# Band gaps of crystals of four elements

The table below lists the band gaps of 14 crystals of four elements, calculated with r2SCAN in VASP 6.6.1. All structures used here had first been relaxed with LDA. The mean atomic mass follows from the formula, so it is not a calculated result.

\begin{tabular}{lrrr}
\hline
crystal & structure & band gap (eV) & mean atomic mass (u) \\
\hline
Ba2ZrTiO6 & Amm2 & 3.18 & 50.97 \\
ScAl4InN6 & Cm & 3.24 & 29.31 \\
LiCdAu2Pt4 & Pmmm & 0.00 & 161.70 \\
CsKWF6 & F-43m & 0.00 & 52.20 \\
Ca2FeCoO6 & Fm-3m & 0.00 & 29.09 \\
HfSnPb2O6 & P4/mmm & 3.02 & 80.76 \\
TiPbBi2O6 & R3 & 2.22 & 76.90 \\
Mn6ZnGaN2 & Fm-3m & 0.00 & 49.27 \\
SrSiCO & P3m1 & 0.00 & 35.93 \\
HfGeSn2O8 & Cmm2 & 2.76 & 51.38 \\
BaCaHf2O6 & I4mm & 4.34 & 63.04 \\
La2HfPbO6 & P2\_1/c & 3.11 & 75.95 \\
Hf2Ni2SiGe & Pmn2\_1 & 0.00 & 95.85 \\
SrLa2HfO6 & P2\_1/c & 5.09 & 63.99 \\
\hline
\end{tabular}

In this table, the mean atomic mass and the band gap show no clear relation to each other. The 9 crystals that contain oxygen have a mean band gap of 2.64 eV, and the others one of 0.65 eV.

The calculations say nothing about whether all of these crystals can be made. A number of them are known only in theory.